### Calculated volume per atom and formation energy of crystals of space group C2

Using PET-OMAD-S in UPET, I worked out the volume per atom and formation energy for 9 crystals of space group C2, and these calculated values make up the table below.

\begin{tabular}{lrr}
\hline
crystal & volume per atom (Å³) & formation energy (eV/atom) \\
\hline
ScAlN2 & 9.807 & -1.636 \\
Sc6GaInN8 & 11.130 & -1.538 \\
TaVP2 & 14.300 & -0.961 \\
TaNbC2 & 10.988 & -0.663 \\
Zn6TeSe3S2 & 22.095 & -0.662 \\
ZnHgSnSe2S2 & 25.230 & -0.403 \\
Ga3In5Te8 & 29.410 & -0.226 \\
BiSbTe2Se & 30.178 & -0.123 \\
Si5Ge6Sn & 22.250 & 0.032 \\
\hline
\end{tabular}

Broadly speaking, the formation energy and the volume per atom rise together, though there are some exceptions. Si5Ge6Sn and Ga3In5Te8 are a case where the tendency fails, since Si5Ge6Sn has the higher formation energy (0.032 eV/atom compared with -0.226 eV/atom) but a volume per atom that is smaller (22.250 Å³ compared with 29.410 Å³). Si5Ge6Sn comes out with the highest formation energy in the table, 0.032 eV/atom, whilst ScAlN2 has the lowest formation energy, -1.636 eV/atom.